Below are 6 point defects in crystals that contain zinc. The columns give their change in volume per atom, maximum gap near the Fermi level and distance to the site's neighbours. These values come from PBE+D3(BJ) calculations in SIESTA.

```
crystal   crystal structure                      defect  change in volume (%)  max. gap near the Fermi level (eV)  mean distance to neighbours (Å)
ZnO             zinc blende                    12.5% Cl                  8.24                                0.73                             2.37
Mg3Zn5O8               Imm2  La-doped, cell of 32 atoms                  4.45                                1.61                             2.28
MgZn5O6                P31m  Cl-doped, cell of 36 atoms                  4.04                                1.35                             2.42
MgZn3Te4              P-43m                    8.33% Ga                  1.41                                1.07                             2.80
Zn3CdO4                 R3m  Li-doped, cell of 32 atoms                 -0.94                                0.54                             2.00
Mg3ZnO4               Pm-3m  Li-doped, cell of 32 atoms                 -1.11                                3.34                             2.15
```

Of all crystals here, Li-doped Mg3ZnO4 has the largest maximum gap near the Fermi level. Its value is 3.34 eV. The smallest maximum gap near the Fermi level is that of Li-doped Zn3CdO4, at 0.54 eV. There is no clear trend of the change in volume per atom with the maximum gap near the Fermi level in this table.